Listed here are 17 films with (001) faces that contain oxygen with their ionisation energy and electron affinity. The values were calculated with HSE06, using VASP. The geometries were taken from an earlier relaxation with PBE.

| crystal | crystal structure | film | ionisation energy (eV) | electron affinity (eV) |
|---|---|---|---|---|
| HfSi2O6(001) | – | 8 Å, Hf at the surface | 3.593 | 1.44 |
| SrO(001) | rock salt | 10.4 Å | 4.519 | 1.15 |
| SrCO3(001) | Pnma | 12.7 Å | 5.779 | 0.85 |
| MgO(001) | rock salt | 8.5 Å | 6.369 | 1.47 |
| HfO2(001) | I4_1/amd | 5.3 Å | 6.890 | 1.78 |
| HfTiO4(001) | P2/c | 10.2 Å | 7.066 | 3.40 |
| TiO2(001) | I4_1/amd | 12.1 Å | 7.149 | 4.36 |
| MgTi2O5(001) | Cmcm | 10.1 Å | 7.214 | 3.35 |
| SnO2(001) | rutile | 4.9 Å | 7.408 | 5.58 |
| ScAlO3(001) | Pnma | 9.9 Å | 7.430 | 2.29 |
| V2Sn3O10(001) | – | 8 Å, V at the surface | 7.446 | 4.24 |
| Si2GeO6(001) | – | 8 Å, Ge at the surface | 7.587 | 4.72 |
| BiVO4(001) | I4_1/a | 11.8 Å | 8.159 | 4.70 |
| Si2Sn3O10(001) | – | 8 Å, Si at the surface | 8.995 | 7.09 |
| ZnWO4(001) | P2/c | 5.0 Å | 9.025 | 3.57 |
| AlPO4(001) | P2_1 | 13.5 Å | 9.127 | 2.87 |
| GeO2(001) | P4_12_12 | 9.1 Å | 9.340 | 5.59 |

Of the crystals listed, Si2Sn3O10(001) has the largest electron affinity, at 7.09 eV, and SrCO3(001) the smallest, at 0.85 eV. Crystals with a larger electron affinity tend to have a higher ionisation energy as well, although the relation is not strict. The tendency does not hold for SnO2(001) and AlPO4(001). With an electron affinity of 5.58 eV, SnO2(001) exceeds AlPO4(001) (2.87 eV), while its ionisation energy of 7.408 eV is lower than the 9.127 eV of AlPO4(001).